Calculations with PBEsol in VASP 6.6.1 gave the effective electron mass, volume per atom and density of 9 crystals that contain barium. The table shows the results. The column for mean atomic mass does not come from the calculations. It is taken from the formula.

| crystal | electron mass (mₑ) | volume per atom (Å³) | density (g/cm³) | mean atomic mass (u) |
|---|---|---|---|---|
| Ba2SrTi3O9 (P4mm) | 0.58 | 12.5 | 5.767 | 43.3 |
| BaSrO4 (C2/m) | 1.10 | 19.1 | 4.182 | 48.2 |
| BaSr3Sn4O12 (Pmm2) | 0.33 | 13.5 | 6.549 | 53.4 |
| BaSnO3 (Imma) | 0.22 | 14.0 | 7.190 | 60.8 |
| Ba3Zr2HfO9 (Cmmm) | 0.47 | 14.6 | 6.956 | 61.1 |
| Ba2ZrPbO6 (Fm-3m) | 0.37 | 15.2 | 7.325 | 66.9 |
| Ba3In2O6 (I4/mmm) | 0.30 | 17.1 | 6.519 | 67.1 |
| BaLi3GaTe4 (P-43m) | 0.36 | 32.6 | 4.180 | 82.0 |
| BaSe (CsCl type) | 0.30 | 30.0 | 5.994 | 108.2 |

The mean atomic mass tends to follow the volume per atom. When the volume per atom is larger, the mean atomic mass is mostly higher. BaSrO4 and Ba3Zr2HfO9 go against this trend. BaSrO4 has the larger volume per atom of the two, 19.1 Å³ against 14.6 Å³. Yet its mean atomic mass is lower: 48.2 u against 61.1 u. BaLi3GaTe4 has the largest volume per atom in the table, 32.6 Å³. Ba2SrTi3O9 has the smallest, 12.5 Å³.